Calculated elastic constant C44, basal-plane phonon-limited resistivity at 300 K and minimum optical phonon frequency of crystals that contain carbon

Below are 15 crystals that contain carbon. For each one, unnamed-code calculations at the PBEsol level give the elastic constant C44, basal-plane phonon-limited resistivity at 300 K and minimum optical phonon frequency shown.

\begin{tabular}{lrrrr}
\hline
crystal & structure & C44 (GPa) & basal-plane phonon-limited resistivity at 300 K (μΩ cm) & min. optical phonon at Γ (cm⁻¹) \\
\hline
TiRuWC & P6\_3mc & 53 & 32 & 42 \\
Zr3HfAl2C2 & P3m1 & 97 & 14 & 63 \\
MgTi4InC2 & P-6m2 & 14 & 14 & 64 \\
Ti4InSnC2 & P-6m2 & 101 & 13 & 69 \\
V2SnC & P6\_3/mmc & 99 & 20 & 76 \\
Ta2VMoC2 & P3m1 & 107 & 21 & 82 \\
TiAlWC & P-3m1 & 150 & 13 & 88 \\
Hf2TiC2N & P3m1 & 203 & 13 & 117 \\
GaMo2C & R3m & 145 & 14 & 118 \\
TaVC2 & R3m & 65 & 28 & 118 \\
HfMoCN & P3m1 & 150 & 27 & 143 \\
HfTaNb2C4 & I-4m2 & 183 & 18 & 148 \\
VMoC & I-4m2 & 121 & 34 & 156 \\
AlWMoC & P3m1 & 175 & 24 & 161 \\
HfNbC2 & P4/mmm & 181 & 21 & 193 \\
\hline
\end{tabular}

Of all entries, Hf2TiC2N shows the highest elastic constant C44 (203 GPa) and MgTi4InC2 the lowest (14 GPa). You can see a tendency for the minimum optical phonon frequency to be higher where the elastic constant C44 is higher.

Compare Hf2TiC2N and VMoC: the elastic constant C44 is 203 GPa for Hf2TiC2N and 121 GPa for VMoC, while the minimum optical phonon frequency is 117 cm⁻¹ and 156 cm⁻¹. So Hf2TiC2N has the higher elastic constant C44 but a lower minimum optical phonon frequency. Ta2VMoC2 and TaVC2 also break the trend: Ta2VMoC2 has the higher elastic constant C44 (107 GPa against 65 GPa), yet its minimum optical phonon frequency is lower (82 cm⁻¹ against 118 cm⁻¹). If you average the elastic constant C44 over the 5 crystals that contain hafnium, you get 163 GPa. For the remaining crystals you get 103 GPa.